Table of density of states near the Fermi level and surface energy for films that contain calcium

This table covers 14 films that contain calcium. For each one it gives the density of states near the Fermi level and surface energy. We calculated these with PBEsol, using VASP.

| crystal | crystal structure | film | DOS within 0.2 eV of the Fermi level (states/eV per atom) | surface energy (J/m²) |
|---|---|---|---|---|
| Ca2CuCl2O2(100) | I4/mmm | 5.7 Å | 0.28 | 0.94 |
| Ca2CuO3(010) | Immm | 5.7 Å | 0.34 | 1.31 |
| CaSn(010) | Cmcm | 17.2 Å | 0.48 | 0.46 |
| CaSb2(010) | Cmcm | 10.7 Å | 0.55 | 0.67 |
| CaN2(100) | I4/mmm | 5.3 Å | 0.61 | 0.67 |
| CaCdPb(10-10) | P-62m | 6.7 Å | 0.66 | 0.85 |
| CaMnBi2(100) | P4/nmm | 9.0 Å | 0.66 | 0.60 |
| CaZnNiP2(100) | I-4m2 | 3.9 Å | 0.69 | 0.89 |
| CaNi2Si(10-10) | P6_3/mmc | 6.8 Å | 0.72 | 1.85 |
| Ca2Cu(010) | Pnma | 4.1 Å | 0.78 | 0.69 |
| CaZrCo4Si4(010) | C2/m | 5.7 Å | 0.78 | 2.37 |
| CaLi2(100) | I4/mmm | 13.3 Å | 0.81 | 0.54 |
| CaMg2(10-10) | P6_3/mmc | 10.8 Å | 0.84 | 0.71 |
| CaIn(100) | I4/mmm | 3.6 Å | 1.12 | 0.97 |

We see no clear link between the surface energy and the density of states near the Fermi level here.